## Crystals of two elements compared by product of resistivity and mean free path, Drude plasma energy and density of states near the Fermi level

Calculations with PBE in FLEUR MaX-R8.1 give the product of resistivity and mean free path, Drude plasma energy and density of states near the Fermi level of 9 crystals of two elements, collected in the table below. The structures themselves come from an earlier relaxation with PBEsol. The mean atomic mass is not a result of the calculations. It follows directly from the chemical formula.

```json
[
  {"crystal": "TaNb", "structure": "CsCl type", "resistivity × mean free path (×10⁻¹⁶ Ω m²)": 3.96, "mean atomic mass (u)": 136.9, "Drude plasma energy (eV)": 9.20, "DOS within 0.2 eV of the Fermi level (states/eV per atom)": 1.4},
  {"crystal": "NbMo", "structure": "CsCl type", "resistivity × mean free path (×10⁻¹⁶ Ω m²)": 6.23, "mean atomic mass (u)": 94.4, "Drude plasma energy (eV)": 8.50, "DOS within 0.2 eV of the Fermi level (states/eV per atom)": 0.6},
  {"crystal": "ZnCu", "structure": "CsCl type", "resistivity × mean free path (×10⁻¹⁶ Ω m²)": 7.03, "mean atomic mass (u)": 64.5, "Drude plasma energy (eV)": 9.76, "DOS within 0.2 eV of the Fermi level (states/eV per atom)": 0.2},
  {"crystal": "InRh", "structure": "CsCl type", "resistivity × mean free path (×10⁻¹⁶ Ω m²)": 12.07, "mean atomic mass (u)": 108.9, "Drude plasma energy (eV)": 5.00, "DOS within 0.2 eV of the Fermi level (states/eV per atom)": 0.6},
  {"crystal": "ZrRu", "structure": "CsCl type", "resistivity × mean free path (×10⁻¹⁶ Ω m²)": 15.73, "mean atomic mass (u)": 96.1, "Drude plasma energy (eV)": 4.96, "DOS within 0.2 eV of the Fermi level (states/eV per atom)": 0.3},
  {"crystal": "AlRh", "structure": "CsCl type", "resistivity × mean free path (×10⁻¹⁶ Ω m²)": 16.96, "mean atomic mass (u)": 64.9, "Drude plasma energy (eV)": 4.92, "DOS within 0.2 eV of the Fermi level (states/eV per atom)": 0.3},
  {"crystal": "RuSi", "structure": "CsCl type", "resistivity × mean free path (×10⁻¹⁶ Ω m²)": 17.20, "mean atomic mass (u)": 64.6, "Drude plasma energy (eV)": 5.72, "DOS within 0.2 eV of the Fermi level (states/eV per atom)": 0.1},
  {"crystal": "YTl", "structure": "CsCl type", "resistivity × mean free path (×10⁻¹⁶ Ω m²)": 20.31, "mean atomic mass (u)": 146.6, "Drude plasma energy (eV)": 3.93, "DOS within 0.2 eV of the Fermi level (states/eV per atom)": 0.7},
  {"crystal": "TaAs", "structure": "WC type", "resistivity × mean free path (×10⁻¹⁶ Ω m²)": 64.53, "mean atomic mass (u)": 127.9, "Drude plasma energy (eV)": 1.84, "DOS within 0.2 eV of the Fermi level (states/eV per atom)": 0.1}
]
```

By and large, the higher the Drude plasma energy, the smaller the product of resistivity and mean free path. Not every pair fits. With a Drude plasma energy of 5.72 eV, RuSi is ahead of ZrRu at 4.96 eV, but its product of resistivity and mean free path of 17.20 ×10⁻¹⁶ Ω m² is larger than the 15.73 ×10⁻¹⁶ Ω m² of ZrRu. Looking at Drude plasma energy alone, ZnCu leads with 9.76 eV, and TaAs trails with 1.84 eV.